For 11 crystals of four elements, the Debye temperature, bulk modulus and minimum optical phonon frequency have been calculated with PET-OMat-S, using UPET. The results are collected in the table below.

| crystal | structure | elastic Debye temperature (K) | bulk modulus (GPa) | min. optical phonon at Γ (cm⁻¹) |
|---|---|---|---|---|
| MgAg2SiTe4 | I-4 | 178.1 | 39 | 28.7 |
| Ga3In2Sb3As2 | Cm | 233.8 | 44 | 37.8 |
| AlGa2SbAs2 | I-4m2 | 300.2 | 56 | 59.7 |
| Al2Ga3Sb3N2 | Cm | 284.1 | 71 | 48.2 |
| Ni2Cu3AgSn2 | R3m | 194.4 | 120 | 36.6 |
| Co2SbAsS2 | P2_1 | 455.5 | 124 | 111.3 |
| B7Sb2As2P3 | R3m | 652.6 | 127 | 66.2 |
| Ti2Pt2SiGe | R3m | 334.1 | 158 | 80.6 |
| MnFe2Ni5Ir4 | Pmmm | 403.0 | 183 | 77.5 |
| TiCrCN | R3m | 678.8 | 215 | 137.5 |
| NbWMoC3 | Amm2 | 659.2 | 330 | 147.9 |

The highest minimum optical phonon frequency in the table belongs to NbWMoC3 (147.9 cm⁻¹), the lowest to MgAg2SiTe4 (28.7 cm⁻¹). Where the Debye temperature is higher, the minimum optical phonon frequency is usually higher too.

B7Sb2As2P3 and Ti2Pt2SiGe form an exception: the higher Debye temperature belongs to B7Sb2As2P3 (652.6 K, compared with 334.1 K), whereas its minimum optical phonon frequency (66.2 cm⁻¹) is lower than that of Ti2Pt2SiGe (80.6 cm⁻¹). A distinction can be drawn between the 3 crystals that contain gallium, with a mean minimum optical phonon frequency of 48.6 cm⁻¹, and the rest, with 85.8 cm⁻¹.